# Iron-doped crystals: computed gap between filled and empty levels and substitution energy

We look at 18 iron-doped crystals in this table. The gap between filled and empty levels and substitution energy were calculated with HSE06, using the unnamed code.

```
crystal      crystal structure                      defect  gap between filled and empty levels (eV)  substitution energy (eV)
Ta2O5                     Cmmm  Fe-doped, cell of 28 atoms                                      1.32                       9.4
HfO2                  P4_2/nmc  Fe-doped, cell of 48 atoms                                      2.14                       8.1
SiO2                    P3_221  Fe-doped, cell of 27 atoms                                      2.30                       6.4
In2Si2O7                  C2/m  Fe-doped, cell of 44 atoms                                      2.35                       6.3
SiC                zinc blende  Fe-doped, cell of 54 atoms                                      1.94                       4.1
B                         R-3m  Fe-doped, cell of 48 atoms                                      1.14                       4.1
Ge                    P6_3/mmc  Fe-doped, cell of 48 atoms                                      0.82                       3.2
Al2Ru                     Fddd  Fe-doped, cell of 48 atoms                                      0.63                       3.0
BaSi2                     Pnma  Fe-doped, cell of 48 atoms                                      0.65                       2.3
Ge3N4                   P6_3/m  Fe-doped, cell of 42 atoms                                      0.89                       2.2
SrSnO3                    Imma  Fe-doped, cell of 30 atoms                                      0.91                       1.9
In2S3                     R-3c  Fe-doped, cell of 40 atoms                                      1.60                       0.6
MgZn6Te2Se5                R3m  Fe-doped, cell of 42 atoms                                      1.09                       0.5
Cu2ZnSnS4                  I-4  Fe-doped, cell of 32 atoms                                      1.41                       0.2
Bi2SeO2                 I4/mmm  Fe-doped, cell of 25 atoms                                      1.10                       0.1
CdGeP2                   I-42d  Fe-doped, cell of 32 atoms                                      1.45                       0.0
Ni2SiO4                 spinel  Fe-doped, cell of 28 atoms                                      3.03                      -0.1
BaLa2PdO5               P4/mbm  Fe-doped, cell of 36 atoms                                      3.27                      -1.3
```

The largest gap between filled and empty levels belongs to Fe-doped BaLa2PdO5 (3.27 eV). The smallest gap between filled and empty levels belongs to Fe-doped Al2Ru (0.63 eV). Sort the crystals by the gap between filled and empty levels, and the substitution energy shows no clear pattern.

We treat the defects as neutral. Atoms added or removed are exchanged with the pure elements, and the energies are given on that basis.